## Calculated densities of states near the Fermi level of crystals of space group P-42m that contain nitrogen

We calculated the densities of states near the Fermi level of 6 crystals of space group P-42m that contain nitrogen with PBEsol. The calculations used Quantum ESPRESSO. The table gives the results. The mean atomic mass is not a calculated result. It follows from the formula.

```
crystal,mean atomic mass (u),DOS within 0.2 eV of the Fermi level (states/eV per atom)
Al4AsPN2,30.23,0.2
AlGa2AsN4,37.17,0.2
Al2GaSbN4,37.68,0.3
AlGa2SbN4,43.03,0.3
Co8SiN,51.36,1.0
Co8GeN,55.81,1.1
```

On average, the density of states near the Fermi level is 0.3 states/eV per atom for the 3 crystals that contain gallium. For the rest, it is 0.8 states/eV per atom. Mean atomic mass and density of states near the Fermi level mostly rise together. A higher mean atomic mass usually comes with a higher density of states near the Fermi level.